## Crystals of space group I-4m2: density of states near the Fermi level, mean nearest-neighbour distance and formation energy

Calculated data: density of states near the Fermi level, mean nearest-neighbour distance and formation energy of 16 crystals of space group I-4m2. Method: LDA. Program: SIESTA 5.4.2. Unlike the other columns, the mean atomic mass is derived from the formula.

\begin{tabular}{lrrrr}
\hline
crystal & DOS within 0.2 eV of the Fermi level (states/eV per atom) & mean nearest-neighbour distance (Å) & mean atomic mass (u) & formation energy (eV/atom) \\
\hline
AlCuRu2 & 0.951 & 2.604 & 73.2 & -0.082 \\
W2Ge3C5 & 0.361 & 1.984 & 64.6 & 0.600 \\
InGeBiTe4 & 0.415 & 2.965 & 129.5 & -0.061 \\
Ti2Ru2CN & 0.680 & 2.023 & 54.0 & -0.613 \\
RbMn2AsSe & 0.832 & 2.543 & 69.8 & 0.130 \\
Au4NCl & 0.200 & 2.175 & 139.6 & 0.483 \\
Ti2W2CN & 0.741 & 2.024 & 81.6 & -0.771 \\
AlPd3Bi2Br2 & 0.311 & 2.748 & 115.5 & -0.528 \\
FeCoB2 & 0.594 & 1.932 & 34.1 & -0.511 \\
CoNiB2 & 0.309 & 1.909 & 34.8 & -0.441 \\
CoPdB2 & 0.286 & 1.967 & 46.7 & -0.261 \\
Ti2Mo2CN & 0.795 & 2.012 & 52.3 & -0.836 \\
AlIn2Sb2N & 0.276 & 2.443 & 85.7 & 0.043 \\
ZrSi2Ge3 & 0.449 & 2.435 & 60.9 & 0.249 \\
In2AuBiSe2 & 0.153 & 2.664 & 132.3 & -0.053 \\
GaInGeTe4 & 0.533 & 2.834 & 109.7 & -0.071 \\
\hline
\end{tabular}

For mean nearest-neighbour distance, the top value is 2.965 Å, for InGeBiTe4. The bottom value is 1.909 Å, for CoNiB2. A higher mean atomic mass mostly goes with a larger mean nearest-neighbour distance in this table. An example that breaks the trend is Au4NCl, whose mean atomic mass of 139.6 u is higher than the 73.2 u of AlCuRu2, but whose mean nearest-neighbour distance of 2.175 Å is smaller than the 2.604 Å of AlCuRu2.